Using SevenNet-0 in SevenNet 0.13.0, we computed the lattice parameter b, density and lattice parameter a of 11 crystals of space group Immm that contain carbon. The table summarizes what came out.

| crystal | b (Å) | density (g/cm³) | a (Å) |
|---|---|---|---|
| Sc3FeC4 | 4.351 | 4.42 | 3.409 |
| Sc3NiC4 | 4.379 | 4.48 | 3.444 |
| Ti2Nb3CN4 | 4.400 | 6.96 | 3.078 |
| TiTa2C3 | 4.433 | 11.32 | 3.138 |
| Sc3IrC4 | 4.449 | 6.60 | 3.467 |
| Ta2NbC3 | 4.490 | 12.00 | 3.175 |
| Hf2Nb3CN4 | 4.492 | 10.14 | 3.181 |
| TaNb2C3 | 4.496 | 9.80 | 3.180 |
| Sc3RuC4 | 4.502 | 5.06 | 3.330 |
| Zr2Nb3CN4 | 4.519 | 7.49 | 3.225 |
| ZrTa2C3 | 4.554 | 11.48 | 3.212 |

Sorting by lattice parameter a and by density gives broadly opposite orders, since crystals with a larger lattice parameter a tend to have a lower density. ZrTa2C3 and Ti2Nb3CN4 go against this tendency. The lattice parameter a of ZrTa2C3 (3.212 Å) is larger than that of Ti2Nb3CN4 (3.078 Å), yet its density (11.48 g/cm³) is higher than the density of Ti2Nb3CN4 (6.96 g/cm³). Do not expect a simple group trend in Ti2Nb3CN4 3.078 Å, Zr2Nb3CN4 3.225 Å, Hf2Nb3CN4 3.181 Å. The lattice parameter a does not move consistently in one direction as the element changes. With almost equal lattice parameter a, 3.225 Å for Zr2Nb3CN4 and 3.212 Å for ZrTa2C3, the two crystals still differ clearly in density, at 7.49 g/cm³ and 11.48 g/cm³.